### Point defects in crystals that contain nitrogen, calculated maximum atomic spin moment and gap between filled and empty levels

Below are the maximum atomic spin moment and gap between filled and empty levels of 8 point defects in crystals that contain nitrogen, as calculated using LDA in CP2K. Before these calculations, all structures had been relaxed using HSE06.

```
crystal	crystal structure	defect	max. spin moment of an atom (μB)	gap between filled and empty levels (eV)
AlN	wurtzite	Ni-doped, cell of 72 atoms	1.646	0.8
ZnAlNO	Pca2_1	C-doped, cell of 32 atoms	0.564	0.2
ZnCN2	I-42d	Ga-doped, cell of 48 atoms	0.573	0.3
Mg2PN3	Cmc2_1	Ag-doped, cell of 48 atoms	0.241	0.0
MgSiN2	Pna2_1	12.5% Sb	0.724	0.1
CN	Pnnm	Ga-doped, cell of 64 atoms	0.262	0.0
GaN	zinc blende	Ni-doped, cell of 32 atoms	1.618	0.6
ZnN6	C2	N vacancy (site 8 of 8), cell of 41 atoms	0.414	0.7
```

A larger gap between filled and empty levels tends to go with a larger maximum atomic spin moment, although not in every case. The N vacancy in ZnN6 and MgSiN2 with 12.5% Sb are an exception: the gap between filled and empty levels of the N vacancy in ZnN6 is larger (0.7 eV against 0.1 eV), but its maximum atomic spin moment of 0.414 μB is smaller than that of MgSiN2 with 12.5% Sb (0.724 μB).